For 16 films with (11-20) faces, we calculated the mean nearest-neighbour distance and surface energy with PET-OMAD-S, using UPET, and the results are collected in the table below.

```
crystal	crystal structure	film	mean nearest-neighbour distance (Å)	surface energy (J/m²)
Ti2TaW3(11-20)	P3m1	9.0 Å	2.631	2.69
LiTaO3(11-20)	R3c	7.7 Å	1.901	1.45
TaNbCN(11-20)	R-3m	4.7 Å	2.132	3.01
GeSb2Se4(11-20)	R-3m	3.8 Å	2.496	0.05
SiC(11-20)	R-3m	4.6 Å	1.636	2.48
MgZn2CdS4(11-20)	P3m1	5.9 Å	2.312	0.47
ZnCdTe2(11-20)	P3m1	4.5 Å	2.616	0.22
Al2In(11-20)	CdI2 type	7.5 Å	2.809	0.63
CaSi2(11-20)	CdI2 type	11.6 Å	2.591	0.75
TaMoN2(11-20)	P3m1	7.7 Å	1.971	1.37
HfNb2(11-20)	P-3m1	4.7 Å	2.663	1.87
ScGaO3(11-20)	R3c	5.2 Å	1.928	1.29
MgZn2O3(11-20)	P3m1	9.6 Å	1.924	1.17
TiCrC2(11-20)	R-3m	4.4 Å	1.964	3.12
MgZnSe2(11-20)	P3m1	4.1 Å	2.406	0.35
Re(11-20)	hcp	8.3 Å	2.570	3.46
```

Of all the entries, Re(11-20) reaches the highest surface energy, 3.46 J/m², whereas GeSb2Se4(11-20) shows the lowest, 0.05 J/m². The mean nearest-neighbour distance does not follow the surface energy in any evident way across this set.